Table of density, volume per atom and band gap for crystals of three elements

For 12 crystals of three elements we calculated the density, volume per atom and band gap with HSE06+D3 in VASP, and the results are gathered in the table below. The mean atomic mass is included for reference and is fixed by the formula, not by any calculation.

| crystal | density (g/cm³) | volume per atom (Å³) | band gap (eV) | mean atomic mass (u) |
|---|---|---|---|---|
| H3C4O (P2_1/c) | 1.35 | 10.283 | 3.80 | 8.38 |
| TeH6C8 (P2_1) | 2.10 | 12.128 | 2.78 | 15.32 |
| H3SeC4 (P2_1/c) | 2.12 | 12.703 | 3.28 | 16.25 |
| CuCN (P6mm) | 2.75 | 18.004 | 2.96 | 29.85 |
| Si2SeS3 (P-3m1) | 3.34 | 19.175 | 1.81 | 38.55 |
| AlSbCl6 (C2/m) | 2.33 | 32.224 | 4.56 | 45.18 |
| P4Se3S3 (P2_1) | 2.98 | 25.508 | 3.02 | 45.70 |
| Cu2SnCl6 (R-3) | 3.51 | 24.124 | 2.31 | 50.94 |
| HfTiS6 (Pm) | 4.45 | 19.547 | 1.43 | 52.34 |
| GaHgCl4 (P-1) | 3.88 | 29.393 | 3.95 | 68.69 |
| Bi3SbS8 (Cm) | 5.77 | 24.120 | 1.77 | 83.77 |
| Zr3HfSe12 (Cm) | 6.03 | 24.095 | 1.16 | 87.49 |

The volume per atom ranges from 10.283 Å³ for H3C4O up to 32.224 Å³ for AlSbCl6. On the whole, the volume per atom follows the mean atomic mass: where the mean atomic mass is higher, the volume per atom tends to be larger too. One exception to this is Zr3HfSe12, which has a higher mean atomic mass than AlSbCl6 (87.49 u against 45.18 u), yet its volume per atom of 24.095 Å³ is smaller than the 32.224 Å³ of AlSbCl6.